### Density and bulk modulus for a set of crystals of two elements

This table gives density and bulk modulus for 16 crystals of two elements. None of these values are measured. They come from PBE calculations carried out in VASP.

\begin{tabular}{lrr}
\hline
crystal & density (g/cm³) & bulk modulus (GPa) \\
\hline
WSi2 (P6\_222) & 9.75 & 220.64 \\
AuPt (WC type) & 19.44 & 189.45 \\
TiPd3 (Cu3Au type) & 10.10 & 180.29 \\
HfO2 (P4\_2/nmc) & 10.38 & 180.21 \\
ZrRh (CsCl type) & 9.00 & 164.57 \\
CdCu (CsCl type) & 8.87 & 87.42 \\
CdAu (WC type) & 13.06 & 80.22 \\
AgSb (P4/mmm) & 8.32 & 67.11 \\
LaSn3 (Cu3Au type) & 7.34 & 55.15 \\
CdS (zinc blende) & 4.60 & 53.87 \\
Mg7Ta (Fm-3m) & 3.46 & 52.56 \\
PtBi2 (I4/mmm) & 13.19 & 51.10 \\
MgCd3 (P-6m2) & 6.70 & 41.92 \\
Sb5As3 (R3m) & 6.08 & 35.89 \\
Li3As (P6\_3/mmc) & 2.47 & 35.21 \\
CsHg2 (cubic Laves) & 7.60 & 10.14 \\
\hline
\end{tabular}

WSi2 has the highest bulk modulus in the table (220.64 GPa), and CsHg2 the lowest (10.14 GPa). Crystals with a higher density mostly have a higher bulk modulus as well, though this is a tendency and not a strict rule. PtBi2 and CdCu go against this trend. PtBi2 has the higher density of the two (13.19 g/cm³ against 8.87 g/cm³), yet its bulk modulus (51.10 GPa) is lower than that of CdCu (87.42 GPa).